Crystals of space group P-3m1 that contain tellurium: calculated lattice parameter a and Debye temperature

Below we give the lattice parameter a and Debye temperature for 6 crystals of space group P-3m1 that contain tellurium, as calculated with SevenNet-0 in SevenNet.

| crystal | a (Å) | elastic Debye temperature (K) |
|---|---|---|
| PdPtTe2 | 4.22 | 108.59 |
| Ba2GeTe3 | 4.70 | 176.33 |
| Sn3TeSe2 | 4.36 | 190.25 |
| Sr2GeTe3 | 4.57 | 197.69 |
| Ce2TeS2 | 4.66 | 206.30 |
| Hf2TeN2 | 3.66 | 290.07 |

Of all entries, Hf2TeN2 shows the highest Debye temperature, at 290.07 K, while PdPtTe2 shows the lowest Debye temperature, at 108.59 K. Across the table, the lattice parameter a gives no clear indication of the Debye temperature.